**Computed values of mean nearest-neighbour distance and formation energy for crystals that contain copper**

The following table holds calculated mean nearest-neighbour distance and formation energy for 6 crystals that contain copper. The calculations used PBEsol and were run in VASP 6.6.1. The column of mean atomic mass follows from the chemical formula and was not calculated.

| crystal | mean nearest-neighbour distance (Å) | mean atomic mass (u) | formation energy (eV/atom) |
|---|---|---|---|
| Cu5PdSn2 (Pmm2) | 2.6290 | 82.7 | -0.13 |
| TiTaCu2Ag (I4mm) | 2.6767 | 92.8 | 0.08 |
| CdCuB4H16 (Cmm2) | 1.2907 | 10.7 | 0.07 |
| LiCuHgPbTe4 (I-4) | 2.6396 | 123.6 | -0.22 |
| SrCuSnO4 (I4mm) | 2.0717 | 47.7 | -1.58 |
| CoNi3Cu8 (Pm-3m) | 2.3374 | 61.9 | 0.55 |

No crystal here exceeds TiTaCu2Ag in mean nearest-neighbour distance, and none falls below CdCuB4H16. As a tendency, the mean atomic mass is higher in those crystals whose mean nearest-neighbour distance is larger. TiTaCu2Ag and LiCuHgPbTe4 depart from this pattern. The mean nearest-neighbour distance is larger for TiTaCu2Ag (2.6767 Å) than for LiCuHgPbTe4 (2.6396 Å), yet the mean atomic mass of TiTaCu2Ag, at 92.8 u, is lower than the 123.6 u found for LiCuHgPbTe4.